### Computed volume per atom and maximum atomic spin moment of crystals that contain sulfur

For 7 crystals that contain sulfur, I calculated the volume per atom and maximum atomic spin moment with PBE, using GPAW 26.7.0. The values are collected below.

```
crystal               volume per atom (Å³)  max. spin moment of an atom (μB)
TaNbVMoS8 (Pmmm)                     19.40                             0.937
NaVS2 (R3m)                          18.41                             1.791
NaVS2 (R-3m)                         18.23                             1.803
CrAgS2 (R3m)                         18.44                             2.718
MnCoS (half-Heusler)                 13.46                             3.319
MnS (I-4m2)                          20.64                             3.921
MnCr2S4 (spinel)                     18.51                             4.082
```

MnCoS shows the smallest volume per atom (13.46 Å³), and MnS the largest (20.64 Å³). In this set of crystals, the maximum atomic spin moment and the volume per atom do not appear to be related in any clear way.